**Table of crystals of space group Cm with band gap, mean nearest-neighbour distance and formation energy**

The numbers below are calculated, not measured: band gap, mean nearest-neighbour distance and formation energy for 12 crystals of space group Cm, obtained with LDA in SIESTA. As a rule, band gaps from LDA come out smaller than those found by measurement.

| crystal | band gap (eV) | mean nearest-neighbour distance (Å) | formation energy (eV/atom) |
|---|---|---|---|
| AlGaO3 | 3.38 | 1.81 | −2.853 |
| MgGa2In2CdO8 | 1.38 | 2.00 | −2.096 |
| AlGaIn4N6 | 0.47 | 2.03 | −0.644 |
| AlIn4As3N2 | 0.00 | 2.29 | −0.174 |
| AlGa4Sb2AsP2 | 0.50 | 2.41 | −0.270 |
| Pt2SnSe3S3 | 0.00 | 2.45 | −0.483 |
| Ga4Sb2AsP | 0.00 | 2.45 | −0.192 |
| Al3SbAs2 | 1.05 | 2.48 | −0.364 |
| Zr2Se3S | 0.00 | 2.59 | −1.526 |
| PdPt3Te4 | 0.00 | 2.61 | −0.209 |
| AlIn5Sb4As2 | 0.00 | 2.64 | −0.136 |
| GaInSb2 | 0.00 | 2.68 | −0.090 |

There is a general tendency for the band gap to be smaller when the mean nearest-neighbour distance is larger, but it is a tendency, not a strict rule. For Al3SbAs2 and AlIn4As3N2, the mean nearest-neighbour distance is 2.48 Å and 2.29 Å, and the band gap is 1.05 eV and 0.00 eV. Here the crystal with the larger mean nearest-neighbour distance has the larger band gap, against the tendency. The largest mean nearest-neighbour distance in the table belongs to GaInSb2 (2.68 Å). The smallest belongs to AlGaO3 (1.81 Å).